**Magnetocrystalline anisotropy per volume and degree of spin polarisation near the Fermi level of crystals that contain aluminium**

This file holds magnetocrystalline anisotropy per volume and degree of spin polarisation near the Fermi level for 10 crystals that contain aluminium. The values come from PBEsol calculations run in GPAW. Note on mean atomic mass: it is derived from the formula alone. Not all of these crystals may be possible to make. Calculations of this kind do not show this. Some exist only on paper.

```json
[
  {"crystal": "Mn2AlCo4Ge (P4/mmm)", "mean atomic mass (u)": 56, "magnetic anisotropy per volume, positive for an easy axis (MJ/m³)": 0.0, "degree of spin polarisation (%)": 94.5},
  {"crystal": "MnAlCo2 (Heusler)", "mean atomic mass (u)": 50, "magnetic anisotropy per volume, positive for an easy axis (MJ/m³)": 0.0, "degree of spin polarisation (%)": 83.9},
  {"crystal": "Ti2MnAl2FePt2 (P-4m2)", "mean atomic mass (u)": 81, "magnetic anisotropy per volume, positive for an easy axis (MJ/m³)": -0.5, "degree of spin polarisation (%)": 54.5},
  {"crystal": "Al3Co4Ge (Pmmm)", "mean atomic mass (u)": 49, "magnetic anisotropy per volume, positive for an easy axis (MJ/m³)": 0.0, "degree of spin polarisation (%)": 49.1},
  {"crystal": "Mn2Al3Co (P4/mmm)", "mean atomic mass (u)": 42, "magnetic anisotropy per volume, positive for an easy axis (MJ/m³)": 1.4, "degree of spin polarisation (%)": 27.8},
  {"crystal": "Mn4Al5Co (P4/mmm)", "mean atomic mass (u)": 41, "magnetic anisotropy per volume, positive for an easy axis (MJ/m³)": 1.6, "degree of spin polarisation (%)": 26.8},
  {"crystal": "Ti2MnAl2FePd2 (P-4m2)", "mean atomic mass (u)": 59, "magnetic anisotropy per volume, positive for an easy axis (MJ/m³)": 0.0, "degree of spin polarisation (%)": 26.4},
  {"crystal": "Ti2Al5Co (P4/mmm)", "mean atomic mass (u)": 36, "magnetic anisotropy per volume, positive for an easy axis (MJ/m³)": 0.1, "degree of spin polarisation (%)": 22.4},
  {"crystal": "Sc2AlCo (P4/mmm)", "mean atomic mass (u)": 44, "magnetic anisotropy per volume, positive for an easy axis (MJ/m³)": 0.0, "degree of spin polarisation (%)": 18.1},
  {"crystal": "Al2Fe4Co (R-3m)", "mean atomic mass (u)": 48, "magnetic anisotropy per volume, positive for an easy axis (MJ/m³)": 1.3, "degree of spin polarisation (%)": 15.8}
]
```

Among these crystals, the magnetocrystalline anisotropy per volume of Mn4Al5Co is highest, at 1.6 MJ/m³. The magnetocrystalline anisotropy per volume of Ti2MnAl2FePt2 is lowest, at -0.5 MJ/m³. As a rule of thumb, a higher magnetocrystalline anisotropy per volume comes with a lower mean atomic mass in this table. Some crystals do not follow it. Compare Mn2Al3Co and Ti2Al5Co. Mn2Al3Co has the higher magnetocrystalline anisotropy per volume, 1.4 MJ/m³ against 0.1 MJ/m³. But its mean atomic mass is higher, 42 u against 36 u. The 3 crystals that contain titanium have a mean magnetocrystalline anisotropy per volume of -0.1 MJ/m³. The others have a mean of 0.6 MJ/m³.